**Calculated change in volume per atom and density of states near the Fermi level for point defects in crystals that contain niobium**

Below are the change in volume per atom and density of states near the Fermi level of 21 point defects in crystals that contain niobium. Each value was computed with PBEsol in the unnamed plane-wave code.

```
crystal     crystal structure                                                             defect  change in volume (%)  DOS within 0.4 eV of the Fermi level (states/eV per atom)
NbO                     Pm-3m                                         Se-doped, cell of 24 atoms                 5.046                                                        0.4
Nb2Si3C5                 Imm2                                                              10% B                 1.580                                                        0.4
TaNb2WO8                 Cmm2                                                           12.5% Sb                 1.452                                                        0.4
Zr3Nb2Ga3            P6_3/mcm                                         Sn-doped, cell of 32 atoms                 1.251                                                        0.6
Nb                        bcc                                         Lu-doped, cell of 32 atoms                 1.122                                                        1.4
NbAlRu2               Heusler                                         Cd-doped, cell of 32 atoms                 1.004                                                        0.3
TaNbP2                     Cm                                         Zr-doped, cell of 36 atoms                 0.840                                                        0.2
NbB                      Cmcm                                          N-doped, cell of 28 atoms                 0.783                                                        0.3
TiNb2MoSi8               C222                                         Ga-doped, cell of 24 atoms                 0.695                                                        0.4
TiNb2Mo4                 Fmm2                                         Hf-doped, cell of 28 atoms                 0.688                                                        0.8
Ta2NbN3                 P-62c                                         Hf-doped, cell of 36 atoms                 0.530                                                        0.1
NbMo3As4                   Pm  Ge-doped, −1% biaxial strain in the (001) plane, cell of 32 atoms                 0.144                                                        0.6
Nb3Ir                   Pm-3n                                         Ta-doped, cell of 32 atoms                 0.010                                                        0.8
TiNbAl6                  C2/m                                         Ge-doped, cell of 24 atoms                −0.431                                                        0.3
NbN                 NiAs type                                         Co-doped, cell of 48 atoms                −0.588                                                        0.3
NbGa3                  I4/mmm                                                             20% Mo                −0.917                                                        0.3
Ta2Nb2AsP3                 Cm                                                             25% Mo                −1.057                                                        0.3
NbCoCu                   Imma                                                           12.5% Mn                −1.063                                                        1.2
TaNbC2                   R-3m                                          V-doped, cell of 28 atoms                −1.131                                                        0.4
TiTaNb2C4                P4mm                                          V-doped, cell of 32 atoms                −1.200                                                        0.3
NbRu3              Cu3Au type                                                           8.33% Co                −1.423                                                        1.1
```

Se-doped NbO has the largest change in volume per atom in the table (5.046 %). The smallest change in volume per atom is found for NbRu3 with 8.33% Co (−1.423 %). In this set of crystals, change in volume per atom and density of states near the Fermi level appear to be unrelated. With changes in volume per atom of −1.057 % and −1.063 %, Ta2Nb2AsP3 with 25% Mo and NbCoCu with 12.5% Mn are almost equal in change in volume per atom. Their densities of states near the Fermi level, 0.3 states/eV per atom and 1.2 states/eV per atom, are not.